This table records the calculated ionisation energy and band gap for 12 films that contain fluorine. All calculations were done with PBE in ABINIT.

| crystal | crystal structure | film | ionisation energy (eV) | band gap (eV) |
|---|---|---|---|---|
| KAlF4(100) | – | 7 Å, F at the surface | 9.1 | 6.374 |
| MgZnF4(100) | P-42_1m | 9.5 Å | 9.0 | 4.546 |
| Sr3Cl2F4(111) | – | 10 Å, Cl at the surface | 8.6 | 5.389 |
| CaMgF4(010) | Cmmm | 14.3 Å | 8.3 | 5.789 |
| KAlClF3(100) | – | 7 Å, Cl at the surface | 7.8 | 5.115 |
| SrF2(111) | – | 10 Å, F at the surface | 7.7 | 6.298 |
| KAlHF3(100) | – | 7 Å, H at the surface | 7.2 | 5.577 |
| KAlBrF3(100) | – | 7 Å, Br at the surface | 7.0 | 4.444 |
| PbF2(111) | fluorite | 13.8 Å | 6.7 | 4.285 |
| LiAgF2(100) | Pmn2_1 | 4.7 Å | 5.9 | 1.734 |
| Cs2CdF4(001) | I4/mmm | 22.3 Å | 5.6 | 4.050 |
| BaCeO2F2(11-20) | R3m | 4.1 Å | 5.2 | 2.130 |

The band gap ranged from 1.734 eV for LiAgF2(100) to 6.374 eV for KAlF4(100), so these two crystals had the smallest and the largest band gap in the set. The ionisation energy and the band gap mostly rose together: crystals with a higher ionisation energy generally showed a larger band gap. Against this tendency, MgZnF4(100) had a higher ionisation energy than SrF2(111) (9.0 eV against 7.7 eV) but a band gap that was smaller (4.546 eV against 6.298 eV).